**Films with (100) faces: calculated electron affinity, band gap, surface energy and ionisation energy**

Calculated values of electron affinity, band gap, surface energy and ionisation energy are given below for 13 films with (100) faces. All were obtained with PBE in VASP 6.6.1.

```
crystal        crystal structure    film  electron affinity (eV)  band gap (eV)  surface energy (J/m²)  ionisation energy (eV)
Pb6SeS5(100)                C2/m  19.2 Å                    4.01            0.3                    0.4                    4.35
InB2Sb3(100)                Imm2   7.9 Å                    4.31            0.3                    0.5                    4.57
LaAgSO(100)               P4/nmm   4.1 Å                    3.35            1.4                    0.6                    4.78
NaBiS2(100)                 Fdd2   4.1 Å                    2.77            2.2                    0.2                    4.93
Al2GaAs3(100)               Imm2  10.2 Å                    4.35            0.8                    0.7                    5.19
BiSbSe3(100)                Pnma   5.8 Å                    4.49            0.9                    0.0                    5.41
Al3AsP2(100)               I-4m2   7.9 Å                    4.29            1.3                    0.8                    5.56
ZnO(100)                P4_2/mnm  11.2 Å                    4.70            1.0                    0.6                    5.68
Zn4BeSe5(100)              I-4m2   7.9 Å                    3.70            2.0                    0.3                    5.70
Zn5Se3S2(100)              I-4m2   8.0 Å                    3.81            2.0                    0.3                    5.79
Ga2SeS2(100)                Imm2   3.7 Å                    3.61            2.5                    0.3                    6.07
ZrTiO4(100)              P-42_1m   9.5 Å                    4.52            2.9                    0.7                    7.43
CO2(100)                P4_12_12  10.2 Å                    4.27            5.1                   -0.7                    9.38
```

Of the crystals listed, CO2(100) has the highest ionisation energy, at 9.38 eV, and Pb6SeS5(100) the lowest, at 4.35 eV. A general tendency is seen: as the ionisation energy becomes higher, the band gap mostly becomes larger too. An exception is seen for ZnO(100) and NaBiS2(100): ZnO(100) has the higher ionisation energy of the two (5.68 eV against 4.93 eV), yet its band gap is smaller (1.0 eV against 2.2 eV). A mean ionisation energy of 6.82 eV is obtained for the 4 crystals that contain oxygen, compared with 5.29 eV for the rest.